Using MACE-MPA-0 within MACE, we calculated the elastic constant C11, elastic constant C33, elastic constant C13 and mean nearest-neighbour distance of 8 crystals of space group P4/mmm. The results are collected in the table.

| crystal | C11 (GPa) | C33 (GPa) | C13 (GPa) | mean nearest-neighbour distance (Å) |
|---|---|---|---|---|
| In3Ni | 74.5 | 63 | 37 | 2.864 |
| Y2PBr2Cl | 109.5 | 160 | 0 | 2.800 |
| Ti2SiGe | 199.1 | 272 | 126 | 2.719 |
| NbSnPb2O6 | 205.8 | 238 | 81 | 2.214 |
| Ba2ZrTiO6 | 282.2 | 271 | 94 | 2.208 |
| Al4NiPtRu2 | 319.4 | 320 | 135 | 2.580 |
| GaInN2 | 335.0 | 301 | 134 | 2.242 |
| TiTa3O8 | 359.2 | 496 | 146 | 2.120 |

With some exceptions, the crystals with a higher elastic constant C33 also show a higher elastic constant C13. One departure from the trend concerns Y2PBr2Cl and In3Ni: the elastic constant C33 of Y2PBr2Cl is higher (160 GPa versus 63 GPa), yet its elastic constant C13 (0 GPa) is lower than that of In3Ni (37 GPa).

The elastic constant C33 ranges from 63 GPa for In3Ni to 496 GPa for TiTa3O8. Separating the 3 crystals that contain titanium from the rest gives mean elastic constant C33 values of 346 GPa and 216 GPa, respectively.